**Calculated surface energy and mean nearest-neighbour distance of films with (110) faces**

The table below lists the surface energy and mean nearest-neighbour distance of 14 films with (110) faces, calculated with EAM in LAMMPS.

| crystal | crystal structure | film | surface energy (J/m²) | mean nearest-neighbour distance (Å) |
|---|---|---|---|---|
| Fe5Co4Ni(110) | P4/mmm | 5.9 Å | 1.721 | 2.43 |
| FeCo(110) | CsCl type | 16.1 Å | 1.755 | 2.44 |
| Ta2Ni3(110) | P4/nmm | 6.6 Å | 1.943 | 2.46 |
| CoNiCu2(110) | Pmmm | 4.1 Å | 1.667 | 2.47 |
| CoNi2Cu3(110) | Pmmm | 4.1 Å | 1.649 | 2.49 |
| TaAlCo2(110) | Heusler | 4.2 Å | 1.514 | 2.55 |
| Ta3Co2Mo(110) | Fmm2 | 8.5 Å | 2.246 | 2.56 |
| Pt(110) | fcc | 12.5 Å | 1.754 | 2.65 |
| W(110) | bcc | 9.0 Å | 2.305 | 2.67 |
| TaW(110) | Cmme | 7.9 Å | 2.630 | 2.70 |
| TaMo4(110) | I4/m | 14.9 Å | 2.441 | 2.73 |
| Ta8Co(110) | I4/mmm | 13.5 Å | 2.046 | 2.76 |
| TiTaAl8(110) | P2/m | 10.2 Å | 1.109 | 2.76 |
| Zr2Cu(110) | C2/m | 12.0 Å | 1.398 | 2.78 |

There is no evident relation in this table between the mean nearest-neighbour distance of a crystal and its surface energy. Among the 3 crystals that contain copper, the surface energy averages 1.571 J/m², whereas the remaining crystals average 1.951 J/m².